**Computed values for single layers: band gap, electron affinity and ionisation energy**

This table lists the band gap, electron affinity and ionisation energy of 9 single layers. All values were calculated with LAK in VASP 6.6.1. All structures had already been relaxed with LDA. The calculations here used those structures.

| crystal | band gap (eV) | electron affinity (eV) | ionisation energy (eV) |
|---|---|---|---|
| ZrHf4S10 | 1.68 | 5.059 | 6.7 |
| SnSeS | 1.56 | 4.897 | 6.5 |
| Zr2PtSnS8 | 1.44 | 5.280 | 6.7 |
| HfSeS | 1.28 | 4.852 | 6.1 |
| ZrSeS | 1.10 | 5.085 | 6.2 |
| GeS | 0.84 | 4.146 | 5.0 |
| GeSe | 0.76 | 4.035 | 4.8 |
| Zr2PtSnSe8 | 0.76 | 4.983 | 5.7 |
| GeSeS | 0.46 | 5.423 | 5.9 |

Now group the crystals. Take the 3 that contain germanium. Their ionisation energy averages 5.2 eV. For the rest, the average is 6.3 eV. Now compare ionisation energy and band gap. Crystals with a higher ionisation energy mostly have a larger band gap as well. This is a tendency, not a strict rule. Not every pair follows the trend. For GeSeS the ionisation energy is 5.9 eV and the band gap is 0.46 eV. For GeS they are 5.0 eV and 0.84 eV. So GeSeS has the higher ionisation energy, but its band gap is smaller.